**Computed surface energy, band gap, electron affinity and ionisation energy for films with (001) faces that contain arsenic**

Calculations with r2SCAN, run in GPAW, supply the surface energy, band gap, electron affinity and ionisation energy of the 6 films with (001) faces that contain arsenic in the table.

```
crystal	crystal structure	film	surface energy (J/m²)	band gap (eV)	electron affinity (eV)	ionisation energy (eV)
YAsO4(001)	I4_1/a	11.1 Å	0.92	4.6	3.071	7.69
AlAs(001)	Pa-3	13.9 Å	0.65	1.5	4.097	5.60
GaAs(001)	Pa-3	10.4 Å	0.55	0.9	4.128	5.06
In2AsP(001)	P2_13	11.1 Å	0.52	0.8	4.361	5.16
InAs(001)	Pa-3	11.1 Å	0.46	0.6	4.391	5.01
PdPtAs4(001)	P2_1/c	6.0 Å	0.90	0.3	4.841	5.12
```

InAs(001) has the lowest surface energy of the set and YAsO4(001) the highest, with 0.46 J/m² and 0.92 J/m². As a rule, the crystals with the higher ionisation energy also show the higher surface energy. AlAs(001) and PdPtAs4(001) run against this trend: AlAs(001) has the higher ionisation energy (5.60 eV against 5.12 eV), yet its surface energy is lower, 0.65 J/m² against 0.90 J/m². In2AsP(001) and PdPtAs4(001) have nearly the same ionisation energy, 5.16 eV and 5.12 eV, but their surface energy differs clearly: 0.52 J/m² against 0.90 J/m².